Computed density and Debye temperature of crystals of space group C222

Below you will find density and Debye temperature of 15 crystals of space group C222. The numbers come from PET-OMat-S calculations run in UPET. The mean atomic mass column is worked out from the formula and is not an output of the calculations.

| crystal | density (g/cm³) | mean atomic mass (u) | elastic Debye temperature (K) |
|---|---|---|---|
| TiVW2N2 | 11.53 | 82.4 | 391.4 |
| V2Zn5Pt | 8.93 | 78.0 | 300.6 |
| Hf3TaSi8 | 8.24 | 78.4 | 456.7 |
| NiAuSn8 | 8.01 | 120.5 | 160.0 |
| AgAuSn8 | 7.86 | 125.5 | 114.3 |
| CuAuSn8 | 7.86 | 121.0 | 133.4 |
| Fe3CoB4 | 7.05 | 33.7 | 723.6 |
| Hf2TiSi6 | 6.77 | 63.7 | 457.5 |
| Cr2WSi6 | 6.71 | 50.7 | 631.8 |
| ZnCdHgSe3 | 6.09 | 102.5 | 190.1 |
| Zr2TiTaSi8 | 5.66 | 53.0 | 556.0 |
| ZrTi3Si4Ge4 | 5.58 | 53.1 | 513.5 |
| ZrHfTi2Si8 | 5.30 | 49.2 | 546.4 |
| Zr2CrSi6 | 4.93 | 44.8 | 554.2 |
| Al4GaInAs6 | 4.19 | 61.8 | 335.1 |

Sorting by mean atomic mass mostly sorts by Debye temperature in reverse: crystals with a higher mean atomic mass generally show a lower Debye temperature. TiVW2N2 and V2Zn5Pt are a case where it does not hold. TiVW2N2 has 82.4 u for mean atomic mass and V2Zn5Pt has 78.0 u, yet the Debye temperature of TiVW2N2 is higher, at 391.4 K against 300.6 K.